We take 15 crystals that contain phosphorus and compare their minimum direct gaps, calculated with r2SCAN+D3(BJ) using GPAW. We used structures already relaxed with PBE and did not relax them again. Mean atomic mass is read off the composition, so it is not a result of the runs.

| crystal | structure | minimum direct gap (eV) | mean atomic mass (u) |
|---|---|---|---|
| In2AsP | P3m1 | 0.277 | 83.88 |
| BaCd2P2 | P-3m1 | 1.125 | 84.82 |
| Li4PH | I4_1/a | 1.975 | 9.96 |
| GaIn2AsP2 | Imm2 | 0.592 | 72.71 |
| InP | R-3m | 0.842 | 72.90 |
| GaInP2 | P-4m2 | 1.197 | 61.62 |
| B6P | R-3m | 2.736 | 13.69 |
| AlGa4P5 | Imm2 | 2.068 | 46.07 |
| InP | wurtzite | 0.923 | 72.90 |
| BP | R-3m | 2.729 | 20.89 |
| GaInAsP | Pmm2 | 0.508 | 72.61 |
| Al2GaAsP2 | Imm2 | 1.924 | 43.43 |
| CdGePN | P3m1 | 0.691 | 57.51 |
| GaPO4 | P3_121 | 5.225 | 27.45 |
| AlGa3P4 | Amm2 | 1.990 | 45.01 |

The minimum direct gap spans from In2AsP, at 0.277 eV, to GaPO4, at 5.225 eV. On the whole, the crystals with a higher mean atomic mass are the ones with a smaller minimum direct gap.

Compare BaCd2P2 and GaInAsP. The mean atomic mass of BaCd2P2 is higher (84.82 u against 72.61 u), but its minimum direct gap is larger (1.125 eV against 0.508 eV). A further case that does not fit is GaPO4 against Li4PH. Here GaPO4 has the higher mean atomic mass, 27.45 u to 9.96 u, but its minimum direct gap is larger, 5.225 eV to 1.975 eV. Averaged over the 6 crystals that contain indium, the minimum direct gap is 0.723 eV, against 2.274 eV for the rest.